The table below lists the electron affinity, band gap and ionisation energy of 11 single layers, all calculated with HSE06@PBE in GPAW. Before these calculations, the structures had already been relaxed with LDA.

```
crystal    electron affinity (eV)  band gap (eV)  ionisation energy (eV)
BiSbS3                      4.915          1.195                     6.1
SnBi2Te4                    4.080          0.914                     5.0
BiSb3Se6                    4.620          1.000                     5.6
ZrHfBr2N2                   3.758          3.017                     6.8
SnSeS                       4.980          1.586                     6.6
W3MoSe2S6                   3.348          2.414                     5.8
ZrHfN2Cl2                   3.872          3.381                     7.3
Mg4I3Br5                    1.904          5.009                     6.9
ZnO                         3.287          2.722                     6.0
MoSe2                       3.316          2.072                     5.4
MgI2                        2.240          4.610                     6.8
```

In the ionisation energy column the two ends are ZrHfN2Cl2 and SnBi2Te4: ZrHfN2Cl2 has the highest ionisation energy with 7.3 eV, and SnBi2Te4 the lowest ionisation energy with 5.0 eV. A higher ionisation energy is usually found in the crystals with a larger band gap, although not in every case. Compare W3MoSe2S6 with BiSbS3. Although W3MoSe2S6 has a larger band gap (2.414 eV versus 1.195 eV), its ionisation energy is lower (5.8 eV versus 6.1 eV). For the 3 crystals that contain bismuth, the ionisation energy averages 5.6 eV, compared with 6.5 eV for all the others.